Calculated distance to the site's neighbours and change in volume per atom for point defects in crystals that contain indium

The table lists the distance to the site's neighbours and change in volume per atom of 8 point defects in crystals that contain indium, calculated with MACE-MPA-0 in MACE.

```
crystal,crystal structure,defect,mean distance to neighbours (Å),change in volume (%)
InBO3,R-3c,12.5% Si,1.63,1.2
ScInCdO4,R3m,"N-doped, cell of 28 atoms",2.01,-0.2
InAlN2,P3m1,16.7% Zn,2.03,-2.7
Al3InO6,R3,"Zn-doped, cell of 40 atoms",2.13,2.0
Ga2InSb3,P3m1,16.7% Si,2.57,-4.5
In2AsP,R-3m,14.3% Si,2.83,-0.2
AlGaIn2Sb4,Pmm2,"Te-doped, cell of 32 atoms",2.86,0.3
InAuPd2Sn,P3m1,"Cd-doped, cell of 30 atoms",2.96,1.8
```

At 2.0 %, Zn-doped Al3InO6 showed the largest change in volume per atom of the table. Ga2InSb3 with 16.7% Si showed the smallest change in volume per atom, at -4.5 %. Comparing change in volume per atom with distance to the site's neighbours for these crystals gave no clear tendency in either direction. Averaged over the 3 crystals that contain oxygen, the change in volume per atom was 1.0 %. For the remaining crystals the mean was -1.1 %.